Here are 11 crystals of the Cu3Au type with their elastic constant C44, transverse speed of sound and lattice parameter a, calculated with PET-OMat-S using UPET. The mean atomic mass in the table is not a calculated result. It follows directly from the formula.

| crystal | mean atomic mass (u) | C44 (GPa) | transverse speed of sound (km/s) | a (Å) |
|---|---|---|---|---|
| TaCo3 | 89.4 | 165.58 | 3.113 | 3.635 |
| Ni3Au | 93.3 | 95.02 | 2.349 | 3.689 |
| ZrZn3 | 71.8 | 67.78 | 2.306 | 4.071 |
| YGa3 | 74.5 | 31.15 | 2.268 | 4.293 |
| AlPt3 | 153.1 | 103.38 | 2.152 | 3.918 |
| Zn3Ni | 63.7 | 65.26 | 2.049 | 3.745 |
| Zr3Hf | 113.0 | 43.56 | 1.982 | 4.515 |
| TaPd3 | 125.1 | 53.17 | 1.717 | 3.974 |
| Pt3Pb | 198.1 | 46.73 | 1.467 | 4.128 |
| Au3Pd | 174.3 | 34.53 | 1.168 | 4.098 |
| InAg3 | 109.6 | 33.65 | 1.127 | 4.236 |

On the whole, the elastic constant C44 rises with the transverse speed of sound in this table. YGa3 and TaPd3 go the other way. The transverse speed of sound is 2.268 km/s for YGa3 and 1.717 km/s for TaPd3, so higher for YGa3, but the elastic constant C44 of YGa3 is lower, 31.15 GPa against 53.17 GPa. Of all the crystals here, TaCo3 has the highest transverse speed of sound (3.113 km/s) and InAg3 the lowest (1.127 km/s).